Density, lattice parameter c and mean nearest-neighbour distance of crystals of space group P-31m

For 10 crystals of space group P-31m, the table reports the density, lattice parameter c and mean nearest-neighbour distance, computed at the PBEsol level in SIESTA. Mean atomic masses are derived from the formulas and do not depend on the calculations.

```
crystal,mean atomic mass (u),density (g/cm³),c (Å),mean nearest-neighbour distance (Å)
W2C,127,16.96,4.7423,2.0962
Sn6O,104,7.18,5.3503,2.4742
SrBi2O6,67,6.80,5.3078,2.1962
PbSb2O6,61,6.75,5.3137,2.0986
PdAs2O6,39,6.10,4.5499,1.9206
BaSb2O6,53,5.53,5.6930,2.1045
SrPd2O6,44,5.38,5.2738,2.0181
SrSb2O6,47,5.32,5.3569,2.0882
MnAs2O6,33,5.23,4.6209,1.9125
Li2NbF6,25,3.74,4.5816,1.9972
```

In general, a larger mean nearest-neighbour distance is accompanied by a larger lattice parameter c, with some exceptions. The tendency does not hold for SrBi2O6 and SrSb2O6. Although the mean nearest-neighbour distance of SrBi2O6 is larger (2.1962 Å compared with 2.0882 Å), its lattice parameter c, 5.3078 Å, is smaller than that of SrSb2O6, 5.3569 Å.